Arsenic-doped crystals: substitution energy and distance to the site's neighbours

The table lists 9 arsenic-doped crystals. For each, it gives the substitution energy and distance to the site's neighbours. All values were calculated with PET-OMat-S in UPET 0.3.1.

| crystal | crystal structure | defect | substitution energy (eV) | mean distance to neighbours (Å) |
|---|---|---|---|---|
| AlN | rock salt | As-doped, cell of 54 atoms | 8.1 | 2.25 |
| HfN | rock salt | As-doped, cell of 54 atoms | 5.1 | 2.49 |
| Cr2S3 | R-3 | As-doped, cell of 30 atoms | 1.5 | 2.48 |
| MgCdTe2 | P3m1 | As-doped, cell of 36 atoms | 1.1 | 2.60 |
| WSiGe | I4mm | As-doped, cell of 27 atoms | 0.9 | 2.72 |
| HfNi2Si2 | I4/mmm | As-doped, cell of 45 atoms | 0.7 | 2.33 |
| ZrTi3Si4 | Cmc2_1 | As-doped, cell of 32 atoms | 0.5 | 2.64 |
| AlRu | CsCl type | As-doped, cell of 32 atoms | 0.3 | 2.55 |
| ZrSiC2 | P3m1 | As-doped, cell of 36 atoms | -1.3 | 2.46 |

The top value of the distance to the site's neighbours belongs to As-doped WSiGe: 2.72 Å. The bottom value belongs to As-doped AlN: 2.25 Å. There is no clear trend between the distance to the site's neighbours and the substitution energy. High and low values are mixed. Defects are treated as neutral. Any atom added or removed is exchanged with its pure element.